**Comparison of crystals that contain hafnium by elastic constant C44 and elastic constant C12**

We calculated the elastic constant C44 and elastic constant C12 of 10 crystals that contain hafnium with PBEsol in the unnamed code and list the results below.

| crystal | C44 (GPa) | C12 (GPa) |
|---|---|---|
| HfMo3N4 (P-6m2) | 103.0 | 232 |
| HfZnGa2N4 (I-42m) | 86.6 | 142 |
| Hf2TaC3 (P-3m1) | 232.2 | 133 |
| ZrHf2TiN4 (I4/mmm) | 131.0 | 117 |
| HfNiSi4 (R-3m) | 94.6 | 110 |
| HfTiSi (P6_3/mmc) | 86.7 | 109 |
| HfGeSe4 (I4_1/a) | 22.9 | 66 |
| NaLaHf2O6 (P4/mmm) | 61.4 | 66 |
| MgHfSe3 (R-3) | 28.1 | 46 |
| HfSF2 (P4/mmm) | 24.6 | 11 |

Hf2TaC3 has the highest elastic constant C44 in the table, at 232.2 GPa, and HfGeSe4 the lowest, at 22.9 GPa. Ordered by elastic constant C12, the crystals fall roughly into the same order of elastic constant C44. HfMo3N4 is an exception: its elastic constant C12 is higher than that of Hf2TaC3 (232 GPa against 133 GPa), yet its elastic constant C44 is lower (103.0 GPa against 232.2 GPa).

Not all of these crystals need be realizable, since calculations of this kind do not address synthesis, and some exist only on paper.